# Crystals that contain sulfur and their calculated band gaps

I ran PBEsol+D3(BJ) calculations in GPAW 26.7.0 for 14 crystals that contain sulfur, and the table gives the resulting band gaps. These values refer to structures relaxed beforehand with PBEsol. The mean atomic mass is not a result of the calculations. It follows directly from the formula.

```
crystal	mean atomic mass (u)	band gap (eV)
MgZnS2 (R3m)	38.45	2.34
GeSnSe2S2 (C2)	68.90	1.53
HgPbSeS (R3m)	129.71	0.00
CsS3F (R3m)	49.62	1.71
Mg2HgTeSeS (Pm)	81.31	0.56
Hg4Pb2Te3S3 (P3m1)	141.31	0.00
MgCdTeS (P3m1)	74.09	0.55
AgHS (Pmc2_1)	46.98	1.01
MgS (rock salt)	28.18	2.74
ZnCdSeS (Pmc2_1)	72.21	0.94
Sn4TeSeS6 (R3m)	72.81	0.20
MgZn2CdS4 (Cm)	49.46	1.90
GaCuSO (P3m1)	45.33	0.00
AuSbS2 (P3m1)	95.71	0.00
```

For the 5 crystals that contain magnesium, the band gap averages 1.62 eV. The remaining crystals average 0.60 eV. There is a general tendency for the band gap to be smaller in crystals whose mean atomic mass is higher, with some departures. An exception is ZnCdSeS: its mean atomic mass (72.21 u) is higher than that of GaCuSO (45.33 u), yet its band gap (0.94 eV) is larger than that of GaCuSO (0.00 eV).